### Table: Fermi velocity and density for crystals of the Cu3Au type

The table lists Fermi velocity and density for 12 crystals of the Cu3Au type, calculated with WC in GPAW. The calculations do not produce the mean atomic mass. The formula determines it.

| crystal | mean Fermi velocity (×10⁵ m/s) | density (g/cm³) | mean atomic mass (u) |
|---|---|---|---|
| VZn3 | 3.7 | 7.663 | 62 |
| GaFe3 | 2.6 | 8.304 | 59 |
| Mn3Ge | 1.8 | 8.387 | 59 |
| MnCu3 | 3.2 | 8.394 | 61 |
| Fe3Ge | 2.4 | 8.536 | 60 |
| Cu3Pd | 6.2 | 9.993 | 74 |
| Ni3Pd | 2.6 | 10.082 | 71 |
| MnPd3 | 3.1 | 10.748 | 94 |
| ZrHg3 | 3.8 | 13.692 | 173 |
| MgAu3 | 10.5 | 14.814 | 154 |
| ZnAu3 | 9.8 | 16.439 | 164 |
| TiIr3 | 4.8 | 18.300 | 156 |

Sorting by Fermi velocity roughly sorts by mean atomic mass too: the higher the Fermi velocity, the higher the mean atomic mass, on the whole. Exceptions exist, among them MgAu3 and ZrHg3. The Fermi velocity of MgAu3 is higher (10.5 ×10⁵ m/s versus 3.8 ×10⁵ m/s), while its mean atomic mass is lower (154 u versus 173 u).

Compare also VZn3 with MnPd3: the higher Fermi velocity belongs to VZn3 at 3.7 ×10⁵ m/s, against 3.1 ×10⁵ m/s for MnPd3, yet VZn3 has the lower mean atomic mass, 62 u against 94 u. The Fermi velocity is highest for MgAu3, at 10.5 ×10⁵ m/s, and lowest for Mn3Ge, at 1.8 ×10⁵ m/s.